A table of lattice parameter a, maximum zone-centre phonon frequency without LO shift and minimum optical phonon frequency for crystals with the cubic Laves structure

The lattice parameter a, maximum zone-centre phonon frequency without LO shift and minimum optical phonon frequency in this table came from EAM calculations run in LAMMPS 22 Jul 2025, one for each of the 9 crystals with the cubic Laves structure.

| crystal | a (Å) | max. phonon at Γ, no LO shift (cm⁻¹) | min. optical phonon at Γ (cm⁻¹) |
|---|---|---|---|
| TaFe2 | 6.7878 | 446.5 | 129.43 |
| ZrFe2 | 6.8978 | 398.9 | 178.85 |
| ZrCo2 | 6.9315 | 378.4 | 105.13 |
| Cu2Au | 6.8795 | 370.9 | 26.48 |
| TiMo2 | 7.5000 | 322.4 | 88.35 |
| ZrMo2 | 7.5717 | 311.7 | 124.52 |
| ZrW2 | 7.6306 | 259.8 | 87.38 |
| MgAg2 | 7.7692 | 232.8 | 25.33 |
| Au2Pb | 7.9701 | 127.6 | 45.71 |

As a tendency rather than a strict rule, the crystals with the higher minimum optical phonon frequencies also had the higher maximum zone-centre phonon frequencies without LO shift. An exception we marked was ZrMo2. Its minimum optical phonon frequency of 124.52 cm⁻¹ was higher than the 26.48 cm⁻¹ of Cu2Au, but its maximum zone-centre phonon frequency without LO shift of 311.7 cm⁻¹ came out lower than the 370.9 cm⁻¹ of Cu2Au.

The 4 crystals that contain zirconium had a mean minimum optical phonon frequency of 123.97 cm⁻¹, compared with 63.06 cm⁻¹ for the others. For minimum optical phonon frequency, the range ran from 25.33 cm⁻¹ for MgAg2 up to 178.85 cm⁻¹ for ZrFe2.